For 12 point defects in crystals that contain iron, the maximum atomic spin moment and density of states near the Fermi level were calculated with PBE, using GPAW 26.7.0. The results are given in the table below.

| crystal | crystal structure | defect | max. spin moment of an atom (μB) | DOS within 0.4 eV of the Fermi level (states/eV per atom) |
|---|---|---|---|---|
| Fe3Ni4Pd2Pt3 | Pmm2 | 12.5% Mn | 3.4 | 0.965 |
| In2FeS4 | spinel | Au-doped, cell of 28 atoms | 3.3 | 0.308 |
| Li2FeTe2 | P-4m2 | 25% W | 3.0 | 0.535 |
| La2FeRuSi2 | P-4m2 | Fe-on-La antisite, cell of 24 atoms | 2.9 | 0.778 |
| FeNiP | P-62m | Fe-on-P antisite (next to 3 Fe and 6 Ni), cell of 27 atoms | 2.8 | 0.724 |
| FeCoNi | I4mm | C interstitial, cell of 28 atoms | 2.6 | 1.056 |
| Fe2As | P4/nmm | As-on-Fe antisite (9-fold site), cell of 24 atoms | 2.5 | 0.943 |
| Fe | bcc | 3.12% Ni | 2.4 | 0.946 |
| Fe3N | P6_322 | 25% B | 2.2 | 0.822 |
| FeSn | P6/mmm | Sb-doped, cell of 36 atoms | 2.0 | 0.781 |
| HfFe2 | cubic Laves | Fe vacancy, cell of 23 atoms | 1.9 | 0.897 |
| LiFeAs | P4/nmm | 25% Zn | 0.0 | 0.602 |

The maximum atomic spin moment ranges from 0.0 μB for LiFeAs with 25% Zn to 3.4 μB for Fe3Ni4Pd2Pt3 with 12.5% Mn. Within this table, the maximum atomic spin moment and the density of states near the Fermi level appear to be unrelated.